The minimum direct gap and effective hole mass of the 9 single layers in the following table are calculated values, obtained with PBEsol as implemented in VASP 6.6.1.

```
crystal      minimum direct gap (eV)  hole mass (mₑ)
AlCl3                            5.6             2.1
W3MoS8                           1.9             0.4
W2TeS3                           1.6             0.5
In4TeSe2S                        1.3             0.2
YSnSbS4                          1.0             0.3
GaIn2Sb3Se9                      0.9             0.4
Sn2Se3S                          0.9             0.4
SrBiS2F                          0.8             0.1
SrBiSe2F                         0.7             0.1
```

In general, a larger minimum direct gap goes along with a larger effective hole mass in this set. This is not without exceptions. In4TeSe2S, whose minimum direct gap of 1.3 eV is larger than that of GaIn2Sb3Se9 (0.9 eV), has an effective hole mass of 0.2 mₑ, which is smaller than the 0.4 mₑ of GaIn2Sb3Se9. Averaged over the 6 entries that contain sulfur, the effective hole mass is 0.3 mₑ, compared with 0.9 mₑ for the rest.